### Table: formation energy, longitudinal speed of sound and elastic constant C44 of crystals of space group P-43m

This entry records the formation energy, longitudinal speed of sound and elastic constant C44 of 11 crystals of space group P-43m. The values came from PBE calculations run in VASP 6.6.1.

| crystal | formation energy (eV/atom) | longitudinal speed of sound (km/s) | C44 (GPa) |
|---|---|---|---|
| In4AsN3 | 0.189 | 4.750 | 50 |
| Si5Sn3 | 0.147 | 5.427 | 51 |
| Si3Sn5 | 0.142 | 4.379 | 37 |
| Ge3As4 | 0.004 | 4.076 | 33 |
| In4P3N | -0.057 | 4.745 | 42 |
| Hg4Te3Se | -0.167 | 2.653 | 18 |
| Al4As3P | -0.518 | 6.185 | 53 |
| Cd4TeSe3 | -0.571 | 3.392 | 20 |
| NbCu3S4 | -0.623 | 4.227 | 18 |
| Y2Mg3As4 | -0.762 | 4.460 | 12 |
| SrLi3ScTe4 | -0.990 | 3.252 | 6 |

The formation energy ranged from -0.990 eV/atom for SrLi3ScTe4 up to 0.189 eV/atom for In4AsN3. In most cases, a crystal with a higher formation energy also showed a higher elastic constant C44. Si3Sn5 and Al4As3P were one exception. Although Si3Sn5 had the higher formation energy (0.142 eV/atom, against -0.518 eV/atom for Al4As3P), its elastic constant C44 of 37 GPa was lower than the 53 GPa of Al4As3P. Mean formation energy: -0.576 eV/atom for the 3 crystals that contain tellurium, -0.185 eV/atom for the others.